Density and volume per atom of crystals of the CdI2 type

Below are calculated density and volume per atom for 8 crystals of the CdI2 type. Method: PBE+D3(BJ), program: VASP. Mean atomic mass is listed for reference. It follows from the formula.

| crystal | density (g/cm³) | volume per atom (Å³) | mean atomic mass (u) |
|---|---|---|---|
| PbI2 | 6.1 | 41.8 | 153.7 |
| CdI2 | 5.7 | 35.5 | 122.1 |
| FeI2 | 5.7 | 30.3 | 103.2 |
| WS2 | 7.9 | 17.4 | 82.7 |
| BaSi2 | 4.3 | 24.7 | 64.5 |
| VS2 | 4.0 | 16.0 | 38.4 |
| H2Se | 3.8 | 11.7 | 27.0 |
| Mg2C | 2.1 | 16.1 | 20.2 |

Density and mean atomic mass tend to move together here. The crystals with a higher density mostly show a higher mean atomic mass. This does not hold for WS2 and CdI2, though: the density of WS2 is higher (7.9 g/cm³ compared with 5.7 g/cm³), yet its mean atomic mass is lower than that of CdI2 (82.7 u compared with 122.1 u). CdI2 comes out less dense than WS2 despite its heavier atoms. This follows from the volume per atom: 35.5 Å³ for CdI2, 17.4 Å³ for WS2. With density equal to mass over volume per atom, the extra room wins. WS2 has the highest density in the table at 7.9 g/cm³, and Mg2C the lowest at 2.1 g/cm³.